Calculated Drude plasma energy, lattice parameter a and phonon-limited resistivity at 300 K for crystals with the cubic Laves structure

Calculations with r2SCAN in the unnamed plane-wave code were carried out for 10 crystals with the cubic Laves structure, and the resulting Drude plasma energy, lattice parameter a and phonon-limited resistivity at 300 K are collected in the table.

```
crystal  Drude plasma energy (eV)  a (Å)  resistivity from phonons at 300 K (μΩ cm)
SrAl2                        5.35   8.26                                      17.14
ZrMo2                        5.09   7.59                                      13.07
LaPt2                        3.12   7.82                                      27.07
Cu2Pt                        6.46   6.71                                       4.91
Cu2Ag                        6.98   6.88                                       4.24
InCu2                        6.49   7.06                                       7.07
LiPt2                        5.74   7.38                                      15.21
NaIn2                        6.27   8.69                                      33.14
YRh2                         3.70   7.50                                      24.99
YAl2                         3.70   7.85                                      28.77
```

Of all entries, NaIn2 has the highest phonon-limited resistivity at 300 K, at 33.14 μΩ cm, while Cu2Ag has the lowest phonon-limited resistivity at 300 K, at 4.24 μΩ cm. Phonon-limited resistivity at 300 K and lattice parameter a follow each other loosely: the crystals with a higher phonon-limited resistivity at 300 K are mostly those with a larger lattice parameter a. Exceptions exist, such as LaPt2 compared with SrAl2. The phonon-limited resistivity at 300 K of LaPt2 (27.07 μΩ cm) is higher than that of SrAl2 (17.14 μΩ cm), but its lattice parameter a (7.82 Å) is smaller than 8.26 Å. When only the 3 crystals that contain copper are considered, the mean phonon-limited resistivity at 300 K is 5.41 μΩ cm. The rest average 22.77 μΩ cm.